**The lattice parameter c, maximum zone-centre phonon frequency without LO shift and band gap of crystals of space group I-42d that contain oxygen**

In this section we turn to 6 crystals of space group I-42d that contain oxygen, whose lattice parameter c, maximum zone-centre phonon frequency without LO shift and band gap were calculated with PBEsol using the unnamed plane-wave code and are set out in the table below.

| crystal | c (Å) | max. phonon at Γ, no LO shift (cm⁻¹) | band gap (eV) |
|---|---|---|---|
| SiO2 | 7.3362 | 1101.7 | 5.814 |
| CO2 | 5.9362 | 1091.5 | 7.648 |
| GeO2 | 7.4967 | 894.4 | 3.753 |
| SnO2 | 7.9077 | 793.8 | 2.360 |
| LiAlO2 | 8.3334 | 751.0 | 5.010 |
| GaAgO2 | 8.3773 | 716.1 | 0.000 |

Among these crystals the maximum zone-centre phonon frequency without LO shift is highest for SiO2, at 1101.7 cm⁻¹, and lowest for GaAgO2, at 716.1 cm⁻¹. A tendency can be seen between the two properties, in that a higher maximum zone-centre phonon frequency without LO shift usually comes with a smaller lattice parameter c. The tendency does not hold everywhere. Compared with CO2, SiO2 has the higher maximum zone-centre phonon frequency without LO shift (1101.7 cm⁻¹ against 1091.5 cm⁻¹) but a lattice parameter c that is larger, 7.3362 Å against 5.9362 Å.